# Density and volume per atom for a set of crystals that contain sulfur

The table below lists the density and volume per atom of 13 crystals that contain sulfur, as calculated with PBE in VASP. The values of the mean atomic mass follow directly from the chemical formula and are not calculated results.

\begin{tabular}{lrrrr}
\hline
crystal & structure & density (g/cm³) & volume per atom (Å³) & mean atomic mass (u) \\
\hline
Be6S & P4mm & 1.49 & 13.74 & 12.3 \\
NaLiS2 & R-3m & 2.22 & 17.61 & 23.5 \\
Si4S & Im-3m & 2.57 & 18.65 & 28.9 \\
ZrS4 & Pm-3m & 2.99 & 24.41 & 43.9 \\
MgCdSeS2 & Immm & 3.18 & 29.25 & 56.0 \\
Rb2AgS2 & I4/mmm & 3.32 & 34.28 & 68.6 \\
AsS5 & P6/mmm & 3.35 & 19.44 & 39.2 \\
MoPbS4 & P4/mmm & 4.01 & 29.74 & 71.9 \\
Zr2S3 & Cmc2\_1 & 4.06 & 22.77 & 55.7 \\
VS3 & Pm-3n & 4.25 & 14.37 & 36.8 \\
Ta2PtS4 & P4/mmm & 5.21 & 31.21 & 97.9 \\
Hf3SnS4 & I4/mmm & 6.57 & 24.71 & 97.8 \\
Au2TeS3 & I4/mmm & 7.28 & 23.50 & 103.0 \\
\hline
\end{tabular}

Of the crystals listed, Au2TeS3 has the highest density, at 7.28 g/cm³, and Be6S the lowest, at 1.49 g/cm³. As a rule, the crystals with the higher mean atomic mass are also those with the higher density. MgCdSeS2 and VS3 run against this tendency. Although MgCdSeS2 has the higher mean atomic mass (56.0 u, compared with 36.8 u for VS3), its density of 3.18 g/cm³ is lower than the 4.25 g/cm³ of VS3. Heavier atoms would by themselves give MgCdSeS2 the higher density. The volume per atom of MgCdSeS2, 29.25 Å³, is however sufficiently above that of VS3, 14.37 Å³, that MgCdSeS2 is the less dense crystal, as follows from density being mean atomic mass divided by volume per atom.